The data cover 12 crystals of space group Pmmm that contain tin. Their longitudinal speed of sound, transverse speed of sound, lattice parameter c and shear modulus were computed in VASP at the PBEsol level.

| crystal | longitudinal speed of sound (km/s) | transverse speed of sound (km/s) | c (Å) | shear modulus (GPa) |
|---|---|---|---|---|
| CuAuPd4Sn2 | 4.176 | 1.7 | 8.11 | 36.8 |
| Sn4TeSe2S | 3.793 | 2.0 | 8.42 | 25.0 |
| NiCuPd4Sn2 | 4.807 | 2.3 | 7.66 | 60.5 |
| ZrHf2SnO8 | 6.683 | 3.6 | 6.84 | 98.6 |
| HfGeSn2O8 | 6.734 | 3.6 | 6.69 | 95.7 |
| GeSnO4 | 7.183 | 3.9 | 6.56 | 98.2 |
| SiGeSn2O8 | 7.623 | 4.1 | 6.54 | 105.3 |
| HfSi2SnO8 | 7.720 | 4.2 | 6.47 | 114.9 |
| SnSiO4 | 8.123 | 4.4 | 6.47 | 113.4 |
| Ti2SiSnO8 | 8.674 | 4.7 | 6.51 | 111.2 |
| Si2GeSnO8 | 8.779 | 5.0 | 6.30 | 137.2 |
| Si3SnO8 | 9.554 | 5.5 | 6.21 | 154.4 |

Crystals with a higher transverse speed of sound mostly have a higher longitudinal speed of sound as well. This is a tendency, and exceptions occur. Against the trend, the longitudinal speed of sound of Sn4TeSe2S is lower than that of CuAuPd4Sn2, at 3.793 km/s against 4.176 km/s. This holds although the transverse speed of sound of Sn4TeSe2S is higher, at 2.0 km/s against 1.7 km/s. Among these crystals, the longitudinal speed of sound is highest for Si3SnO8 (9.554 km/s). It is lowest for Sn4TeSe2S (3.793 km/s). The 9 crystals that contain oxygen have a mean longitudinal speed of sound of 7.897 km/s. The other crystals have a mean of 4.259 km/s.